## Mean nearest-neighbour distance and surface energy of films with (100) faces

For 14 films with (100) faces we calculated the mean nearest-neighbour distance and surface energy with SevenNet-l3i5, using SevenNet 0.13.0. The results are collected in the table below.

| crystal | crystal structure | film | mean nearest-neighbour distance (Å) | surface energy (J/m²) |
|---|---|---|---|---|
| MgZnO2(100) | Cmmm | 15.5 Å | 1.96 | 2.6 |
| HfSi(100) | Pnma | 13.8 Å | 2.58 | 2.2 |
| Sc2Al2InN5(100) | C2/m | 13.2 Å | 2.05 | 2.1 |
| AlGa2N3(100) | Imm2 | 4.7 Å | 1.86 | 1.9 |
| FeNi3(100) | Pmmn | 4.0 Å | 2.40 | 1.8 |
| Ni3Pd(100) | Pmmn | 8.4 Å | 2.51 | 1.6 |
| NiPdSi2(100) | Pmn2_1 | 6.8 Å | 2.31 | 1.4 |
| NiGe(100) | Pnma | 8.0 Å | 2.37 | 1.3 |
| HfO2(100) | P4_2/nmc | 12.6 Å | 2.06 | 1.2 |
| La4Y2O9(100) | C2/m | 13.5 Å | 2.29 | 1.2 |
| SiGeO4(100) | P-42_1m | 6.5 Å | 1.77 | 0.9 |
| HfTiO4(100) | I-4m2 | 3.9 Å | 1.91 | 0.6 |
| Mg5Te2S3(100) | I-4m2 | 6.4 Å | 2.51 | 0.4 |
| GaSb(100) | I-4m2 | 13.6 Å | 2.84 | 0.3 |

The surface energy and the mean nearest-neighbour distance of these crystals do not follow each other in any clear way. Of the crystals listed, MgZnO2(100) has the highest surface energy (2.6 J/m²) and GaSb(100) has the lowest surface energy (0.3 J/m²).